The table below lists the density of states near the Fermi level and defect formation energy of 12 molybdenum vacancies in crystals that contain selenium, calculated with rev-vdW-DF2 in VASP 6.6.1.

```json
[
  {"crystal": "TiMo3Se4S4", "crystal structure": "Pmm2", "defect": "Mo vacancy (site 1 of 3), cell of 23 atoms", "DOS within 0.4 eV of the Fermi level (states/eV per atom)": 0.186, "defect formation energy (eV)": 2.74},
  {"crystal": "NbMo3Se8", "crystal structure": "P-6m2", "defect": "Mo vacancy (site 1 of 2), cell of 35 atoms", "DOS within 0.4 eV of the Fermi level (states/eV per atom)": 0.491, "defect formation energy (eV)": 5.26},
  {"crystal": "TiMo3Te6Se2", "crystal structure": "P3m1", "defect": "Mo vacancy (site 3 of 3), cell of 35 atoms", "DOS within 0.4 eV of the Fermi level (states/eV per atom)": 0.521, "defect formation energy (eV)": 3.32},
  {"crystal": "VMoSe2S2", "crystal structure": "P3m1", "defect": "Mo vacancy, cell of 23 atoms", "DOS within 0.4 eV of the Fermi level (states/eV per atom)": 0.608, "defect formation energy (eV)": 5.57},
  {"crystal": "NbWMo2Se8", "crystal structure": "Pmm2", "defect": "Mo vacancy (site 2 of 2), cell of 23 atoms", "DOS within 0.4 eV of the Fermi level (states/eV per atom)": 0.637, "defect formation energy (eV)": 5.08},
  {"crystal": "TaMoSe2S2", "crystal structure": "P-6m2", "defect": "Mo vacancy, cell of 23 atoms", "DOS within 0.4 eV of the Fermi level (states/eV per atom)": 0.670, "defect formation energy (eV)": 5.00},
  {"crystal": "NbMoTe2Se2", "crystal structure": "P-6m2", "defect": "Mo vacancy, cell of 23 atoms", "DOS within 0.4 eV of the Fermi level (states/eV per atom)": 0.674, "defect formation energy (eV)": 2.79},
  {"crystal": "NbMoSe2S2", "crystal structure": "P-6m2", "defect": "Mo vacancy, cell of 23 atoms", "DOS within 0.4 eV of the Fermi level (states/eV per atom)": 0.711, "defect formation energy (eV)": 4.98},
  {"crystal": "TaMoSe4", "crystal structure": "P-6m2", "defect": "Mo vacancy, cell of 23 atoms", "DOS within 0.4 eV of the Fermi level (states/eV per atom)": 0.717, "defect formation energy (eV)": 5.01},
  {"crystal": "PtMoTeSe3", "crystal structure": "P3m1", "defect": "Mo vacancy, cell of 23 atoms", "DOS within 0.4 eV of the Fermi level (states/eV per atom)": 0.721, "defect formation energy (eV)": 3.23},
  {"crystal": "NbMoSe4", "crystal structure": "P-6m2", "defect": "Mo vacancy, cell of 23 atoms", "DOS within 0.4 eV of the Fermi level (states/eV per atom)": 0.753, "defect formation energy (eV)": 5.02},
  {"crystal": "TiMoTe2Se2", "crystal structure": "P-6m2", "defect": "Mo vacancy, cell of 23 atoms", "DOS within 0.4 eV of the Fermi level (states/eV per atom)": 0.894, "defect formation energy (eV)": 4.78}
]
```

- Of all entries, the Mo vacancy in TiMoTe2Se2 has the highest density of states near the Fermi level (0.894 states/eV per atom) and the Mo vacancy in TiMo3Se4S4 the lowest (0.186 states/eV per atom).
- No clear connection between defect formation energy and density of states near the Fermi level appears in these data.
- For the Mo vacancy in TiMo3Se4S4 and the Mo vacancy in NbMoTe2Se2, the defect formation energy is nearly identical (2.74 eV, 2.79 eV), while the density of states near the Fermi level is 0.186 states/eV per atom and 0.674 states/eV per atom respectively.

For these neutral defects, the energies assume that atoms are exchanged with the pure elements.